Using GPAW at the PW91 level, we calculated the mean nearest-neighbour distance, density of states near the Fermi level, Fermi velocity and band gap of 12 crystals of three elements. The table summarizes the results.

| crystal | structure | mean nearest-neighbour distance (Å) | DOS within 0.2 eV of the Fermi level (states/eV per atom) | mean Fermi velocity (×10⁵ m/s) | band gap (eV) |
|---|---|---|---|---|---|
| NbMn2Al | Heusler | 2.60 | 0.765 | 2.3 | 0.00 |
| InCuO2 | P-6m2 | 2.19 | 0.451 | 2.6 | 0.00 |
| Cr2SeS | P3m1 | 2.41 | 0.685 | 2.9 | 0.00 |
| In2AsN | P-4m2 | 2.35 | 0.154 | 2.9 | 0.00 |
| NbMnRu2 | Heusler | 2.68 | 0.742 | 3.4 | 0.00 |
| Ni2SeS | P3m1 | 2.21 | 0.993 | 3.6 | 0.00 |
| TaVGe2 | Pmm2 | 2.65 | 0.560 | 4.1 | 0.00 |
| TaPbSe2 | P-6m2 | 2.73 | 0.421 | 5.1 | 0.00 |
| Al2PtRh | P4/mmm | 2.64 | 0.413 | 5.8 | 0.00 |
| AlNiAg | I4mm | 2.54 | 0.396 | 7.2 | 0.00 |
| TaWC2 | P4/mmm | 2.21 | 0.411 | 8.1 | 0.00 |
| TaNbC2 | P4/mmm | 2.24 | 0.340 | 8.4 | 0.00 |

The largest mean nearest-neighbour distance belongs to TaPbSe2 (2.73 Å), the smallest to InCuO2 (2.19 Å). The mean nearest-neighbour distance and the density of states near the Fermi level show no clear relation in this table.